## The density of states near the Fermi level, mean nearest-neighbour distance and formation energy of crystals of space group Cmmm

This table collects 12 crystals of space group Cmmm together with their density of states near the Fermi level, mean nearest-neighbour distance and formation energy. The values come from calculations with PBE+D3(BJ), run in VASP 6.6.1. You do not need a calculation for the mean atomic mass: it comes straight from the formula.

```
crystal       DOS within 0.2 eV of the Fermi level (states/eV per atom)  mean atomic mass (u)  mean nearest-neighbour distance (Å)  formation energy (eV/atom)
OsI2Br2                                                           0.911                120.77                                2.549                      -0.301
OsI2Cl2                                                           0.867                102.99                                2.460                      -0.393
Co3Ni2Si3Ge2                                                      0.564                 52.37                                2.348                      -0.380
TiSiN2F2                                                          0.411                 23.66                                1.898                      -1.597
Ni2Ir3Si3Ge2                                                      0.343                 92.36                                2.414                      -0.343
NbSbH8                                                            0.289                 22.27                                1.468                       0.359
GaAuBr4                                                           0.189                 97.72                                2.610                      -0.568
ScAuH4                                                            0.129                 40.99                                1.727                      -0.066
CdHgH2F2                                                          0.116                 58.84                                2.082                      -0.670
InAuH4                                                            0.076                 52.64                                1.712                       0.328
AlAuH4                                                            0.058                 38.00                                1.639                       0.242
GaAuH4                                                            0.034                 45.12                                1.610                       0.283
```

There is a tendency here: a higher density of states near the Fermi level usually goes along with a larger mean nearest-neighbour distance. Here is one case that does not fit: the density of states near the Fermi level is 0.564 states/eV per atom for Co3Ni2Si3Ge2 and 0.189 states/eV per atom for GaAuBr4, while the mean nearest-neighbour distance is 2.348 Å for Co3Ni2Si3Ge2 and 2.610 Å for GaAuBr4, so Co3Ni2Si3Ge2 has the smaller mean nearest-neighbour distance of the two. A further exception shows up when we compare NbSbH8 with CdHgH2F2. Even though NbSbH8 has the higher density of states near the Fermi level of the two (0.289 states/eV per atom versus 0.116 states/eV per atom), the mean nearest-neighbour distance of NbSbH8 is smaller, with 1.468 Å while CdHgH2F2 reaches 2.082 Å. The crystals that contain hydrogen, 6 in all, have a mean density of states near the Fermi level of 0.117 states/eV per atom, while the other crystals have a mean of 0.547 states/eV per atom. For AlAuH4 0.058 states/eV per atom, GaAuH4 0.034 states/eV per atom, InAuH4 0.076 states/eV per atom, where one element moves down its group and the rest stays the same, the density of states near the Fermi level does not follow a single direction.